Using MS-B86bl as implemented in VASP, we computed the band gap and volume per atom of 8 crystals that contain sulfur. The table below summarizes these values. Unlike the other columns, the mean atomic mass comes from the formula rather than from the calculations.

| crystal | structure | band gap (eV) | volume per atom (Å³) | mean atomic mass (u) |
|---|---|---|---|---|
| PbS | zinc blende | 1.067 | 36.77 | 119.63 |
| HgPbS2 | P-4m2 | 0.713 | 31.33 | 117.98 |
| Hg3PbS4 | P-43m | 0.738 | 28.86 | 117.15 |
| HgS | zinc blende | 0.000 | 26.59 | 116.33 |
| Cu3AsS4 | P-43m | 0.000 | 18.54 | 49.23 |
| VCu3S4 | P-43m | 1.228 | 19.68 | 46.23 |
| Ca3SeS2 | P-3m1 | 2.695 | 25.07 | 43.89 |
| ZrSiS4 | I4_1/amd | 1.856 | 21.60 | 41.26 |

The values of the volume per atom span from 18.54 Å³, found for Cu3AsS4, to 36.77 Å³, found for PbS. In general, the volume per atom is larger where the mean atomic mass is higher, although the trend is not strict. An exception is Cu3AsS4: its mean atomic mass is higher than that of Ca3SeS2 (49.23 u against 43.89 u), yet its volume per atom is smaller (18.54 Å³ against 25.07 Å³). Of the entries, 3 crystals contain lead, and their mean volume per atom is 32.32 Å³, whereas the remaining crystals average 22.30 Å³.